### A table of outward shift of the neighbours and maximum gap near the Fermi level for point defects in crystals that contain phosphorus

For 17 point defects in crystals that contain phosphorus, the outward shift of the neighbours and maximum gap near the Fermi level were calculated with PBEsol using VASP, and the results are collected in the following table.

| crystal | crystal structure | defect | mean outward shift of neighbours (Å) | max. gap near the Fermi level (eV) |
|---|---|---|---|---|
| Al2Ga4SbP5 | Cm | Ga vacancy (site 2 of 4), cell of 23 atoms | -0.1 | 0.526 |
| Al3GaAs2P2 | Pm | As vacancy (next to 4 Al), cell of 31 atoms | -0.3 | 0.387 |
| Ga2AsP | P-4m2 | Ga vacancy, cell of 31 atoms | -0.3 | 0.898 |
| AlGa5P6 | P3m1 | Ga vacancy (site 4 of 5), cell of 35 atoms | -0.2 | 0.946 |
| Na6AsPSe8 | P-4 | Na vacancy (site 3 of 4), cell of 31 atoms | 0.0 | 0.617 |
| Ga3AsP2 | Cm | Ga-on-As antisite (site 2 of 2), cell of 36 atoms | 0.0 | 0.465 |
| AlGa2In2P5 | R3m | P-on-Ga antisite (site 1 of 2), cell of 30 atoms | 0.0 | 0.238 |
| AlGa3P4 | Pmm2 | Al-on-Ga antisite (site 2 of 2), cell of 32 atoms | 0.0 | 1.480 |
| AlIn3P4 | P-4m2 | P-on-In antisite (site 1 of 2), cell of 32 atoms | -0.1 | 0.330 |
| GaInP2 | P3m1 | In-on-P antisite (next to 3 Ga and 1 In), cell of 36 atoms | 0.2 | 0.267 |
| Al3Ga2In2P7 | I-4m2 | Al-on-Ga antisite, cell of 28 atoms | 0.0 | 1.419 |
| Al4Sb3P | P-42m | P-on-Al antisite, −1% biaxial strain in the (001) plane, cell of 32 atoms | 0.1 | 0.354 |
| AlGaIn2P4 | I-4 | In-on-Al antisite, cell of 32 atoms | 0.1 | 1.342 |
| GaIn2P3 | P3m1 | Ga vacancy, +0.5% biaxial strain in the (0001) plane, cell of 23 atoms | -0.1 | 0.654 |
| In3AsP2 | P3m1 | In vacancy (next to 4 P), cell of 23 atoms | -0.2 | 0.303 |
| Ga5InP6 | Pmm2 | Ga vacancy (site 2 of 3), cell of 23 atoms | -0.2 | 0.987 |
| Ga4SbAs2P | Pmm2 | As-on-Sb antisite, cell of 32 atoms | -0.1 | 0.213 |

With 1.480 eV, the Al-on-Ga antisite in AlGa3P4 shows the largest maximum gap near the Fermi level of the set, whereas the As-on-Sb antisite in Ga4SbAs2P, at 0.213 eV, shows the smallest maximum gap near the Fermi level. Here, maximum gap near the Fermi level and outward shift of the neighbours vary without any clear connection between them.